This page collects 13 crystals of space group Pmm2 together with their mean nearest-neighbour distance, density of states near the Fermi level and density, which we calculated with PBEsol using VASP. Unlike the other columns, the mean atomic mass comes straight from the formula rather than from the calculations. These results say nothing about whether every crystal listed here can be synthesised, and some are known only from calculations.

| crystal | mean nearest-neighbour distance (Å) | DOS within 0.2 eV of the Fermi level (states/eV per atom) | mean atomic mass (u) | density (g/cm³) |
|---|---|---|---|---|
| TiSiC2 | 1.78 | 0.4 | 24.99 | 3.7 |
| TiCrN2 | 2.03 | 0.2 | 31.97 | 6.2 |
| CrMoN2 | 2.08 | 0.6 | 43.99 | 8.2 |
| WMoC2 | 2.19 | 0.2 | 75.95 | 12.3 |
| GeSn2C | 2.23 | 0.3 | 80.52 | 6.3 |
| NiCu3 | 2.48 | 0.5 | 62.33 | 9.4 |
| FeNi2Pd | 2.50 | 0.8 | 69.91 | 9.9 |
| ZrVMo2Si4 | 2.54 | 0.6 | 55.80 | 6.2 |
| Zr2TiVSi4 | 2.57 | 0.5 | 49.20 | 5.2 |
| NiCu4Ag3 | 2.60 | 0.3 | 79.56 | 10.0 |
| Zn3In2Pt3 | 2.67 | 0.3 | 126.38 | 13.0 |
| Re3Mo | 2.75 | 1.0 | 163.65 | 18.4 |
| Sc2ZrNbAg4 | 2.88 | 1.0 | 88.19 | 8.0 |

There is a general tendency for the mean atomic mass to be higher in crystals whose density is higher, with some exceptions. One exception to this is WMoC2, which has a higher density than Sc2ZrNbAg4 (12.3 g/cm³ against 8.0 g/cm³), yet its mean atomic mass of 75.95 u is lower than the 88.19 u of Sc2ZrNbAg4. The atoms of Sc2ZrNbAg4 weigh more on average than those of WMoC2, yet Sc2ZrNbAg4 is less dense. This is because each atom occupies 18.417 Å³, against 10.250 Å³ in WMoC2, and density is mean atomic mass over volume per atom. Likewise, NiCu3 has a higher density than GeSn2C, with 9.4 g/cm³ against 6.3 g/cm³, and still its mean atomic mass of 62.33 u is lower than the 80.52 u found for GeSn2C. The comparison between GeSn2C and NiCu3 shows that heavier atoms do not guarantee a higher density. In GeSn2C the volume per atom is 21.075 Å³ against 11.070 Å³, which is enough to make it the less dense crystal, as density is mean atomic mass over volume per atom. Taken as a group, the 3 crystals that contain silicon have a mean density of 5.0 g/cm³, the others one of 10.2 g/cm³. The density ranges from 3.7 g/cm³ for TiSiC2 up to 18.4 g/cm³ for Re3Mo.